Table of effective electron mass, minimum direct gap and effective hole mass for crystals that contain indium

For 16 crystals that contain indium, the table gives the effective electron mass, minimum direct gap and effective hole mass as calculated with LDA in SIESTA. The crystal structures had been relaxed beforehand with PBEsol. Unlike the other columns, the mean atomic mass is fixed by the formula alone.

```
crystal     structure  electron mass (mₑ)  minimum direct gap (eV)  hole mass (mₑ)  mean atomic mass (u)
Ba3In2O6       I4/mmm               0.290                      1.4           1.176                 67.06
Ga2In3AsP4       Imm2               0.051                      0.5           0.116                 68.27
LiInTe           Pnma               0.232                      1.0           0.327                 83.12
Ga2InP3          P3m1               0.084                      0.9           0.183                 57.86
In2CdS4           I-4               0.176                      1.5           0.401                 67.18
Sc3In5N8         P222               0.257                      1.4           1.596                 51.31
AlInC3N6          R3c               0.949                      2.3           1.656                 23.81
CsInS2          I-42d               0.335                      1.9           0.958                 77.96
Sc2InN3         P-3m1               0.500                      2.0           0.399                 41.13
Ga4InP5           R3m               0.187                      1.1           0.244                 54.86
AlInTeC           R3m               0.103                      0.7           0.209                 70.35
Sc4InN5          C2/m               0.403                      1.3           0.506                 36.47
Al3InSb4        P-4m2               0.062                      0.9           0.131                 85.35
Al2InAs3        I-4m2               0.069                      1.0           0.150                 65.59
In2BN3         P6_3mc               0.108                      0.6           0.236                 47.08
Al3InO6            R3               0.373                      3.7           2.224                 29.18
```

- In the table, the largest minimum direct gap belongs to Al3InO6 (3.7 eV) and the smallest minimum direct gap to Ga2In3AsP4 (0.5 eV).
- Crystals with a larger effective hole mass tend to have a larger minimum direct gap as well.
- The tendency does not hold for Ba3In2O6 and Sc2InN3: the effective hole mass of Ba3In2O6 is larger (1.176 mₑ against 0.399 mₑ), but its minimum direct gap, 1.4 eV, is smaller than that of Sc2InN3, 2.0 eV.